For 12 point defects in crystals that contain germanium, we calculated the change in volume per atom and distance to the site's neighbours with PBE, running VASP. Here is what came out.

| crystal | crystal structure | defect | change in volume (%) | mean distance to neighbours (Å) |
|---|---|---|---|---|
| Ni8Si3Ge | Pm | 6.25% Au | 3.216 | 2.68 |
| CoGe | P2_13 | 6.25% Cu | 0.887 | 2.68 |
| SiGe2Sn | P3m1 | As-doped, cell of 32 atoms | 0.267 | 2.54 |
| Si3GeC2 | Pm | Sn-doped, cell of 24 atoms | 3.667 | 2.48 |
| Ge3N4 | I-43d | S-doped, cell of 28 atoms | 5.632 | 2.26 |
| Si3Ge4Sn | Cm | 25% C | -14.835 | 2.13 |
| GeSn | wurtzite | 12.5% Sb | 3.534 | 2.89 |
| SiGe5 | Cm | In-doped, +1.5% biaxial strain in the (11-20) plane, cell of 24 atoms | 1.230 | 2.62 |
| WGeO5 | Pmma | Ta-doped, cell of 28 atoms | 0.710 | 2.06 |
| ScAuGe | P6_3mc | In-doped, cell of 36 atoms | 0.853 | 2.87 |
| Si11Ge | P-4m2 | 4.55% Al | 1.117 | 2.45 |
| Ti2V2Si7Ge | C2 | 14.3% Cu | 0.936 | 2.63 |

Of the crystals in the table, GeSn with 12.5% Sb has the largest distance to the site's neighbours, at 2.89 Å, and Ta-doped WGeO5 the smallest, at 2.06 Å. The change in volume per atom and the distance to the site's neighbours don't seem to be connected in any clear way here.